A table of minimum direct gap, density and volume per atom for crystals that contain aluminium

To get a feel for how such data can be read, we start from a table of 12 crystals that contain aluminium. Their minimum direct gap, density and volume per atom were calculated with PBE in VASP. We should keep in mind that the mean atomic mass is fixed by the formula and is therefore not a calculated result.

\begin{tabular}{lrrrrr}
\hline
crystal & structure & minimum direct gap (eV) & mean atomic mass (u) & density (g/cm³) & volume per atom (Å³) \\
\hline
TaMnAlRh & F-43m & 0.3 & 91.4 & 10.741 & 14.136 \\
BaZrAl2S6 & I-42m & 0.5 & 47.5 & 3.898 & 20.229 \\
Al5SbAs3P3 & Cm & 1.1 & 47.9 & 3.487 & 22.794 \\
Al4Ga4As3P5 & Cm & 1.3 & 47.9 & 3.639 & 21.857 \\
Ba2TaAlO6 & P4/mmm & 1.4 & 57.9 & 7.234 & 13.280 \\
AlGa4InN6 & Cm & 1.5 & 42.1 & 5.722 & 12.207 \\
Rb6AlGaO6 & Cm & 2.4 & 50.4 & 4.032 & 20.754 \\
GaAlN2 & Pca2\_1 & 2.8 & 31.2 & 4.628 & 11.187 \\
Al5GaWO12 & P1 & 3.1 & 30.6 & 5.340 & 9.500 \\
Al5InN6 & P2/m & 3.4 & 27.8 & 4.998 & 9.241 \\
AlF3 & Cmcm & 7.5 & 21.0 & 2.695 & 12.937 \\
AlF3 & ReO3 type & 8.2 & 21.0 & 2.892 & 12.056 \\
\hline
\end{tabular}

The volume per atom and the minimum direct gap generally move in opposite directions here: where the volume per atom is larger, the minimum direct gap is usually smaller. We should not expect the rule to hold for every pair. For Al4Ga4As3P5 and TaMnAlRh, the volume per atom values are 21.857 Å³ and 14.136 Å³, so Al4Ga4As3P5 has the larger one, but the minimum direct gap values are 1.3 eV and 0.3 eV, and the minimum direct gap of Al4Ga4As3P5 is larger. A second exception comes from AlF3 (Cmcm) and GaAlN2. Of the two, AlF3 (Cmcm) has the larger volume per atom, 12.937 Å³ against 11.187 Å³, yet its minimum direct gap of 7.5 eV is larger than the 2.8 eV of GaAlN2. Looking only at the volume per atom, we could hardly tell AlGa4InN6 (12.207 Å³) from AlF3 (ReO3 type) (12.056 Å³). Their minimum direct gap, on the other hand, is clearly different, with 1.5 eV and 8.2 eV. If we sort the table by volume per atom, Al5SbAs3P3 comes out on top with 22.794 Å³, and Al5InN6 sits at the bottom with 9.241 Å³.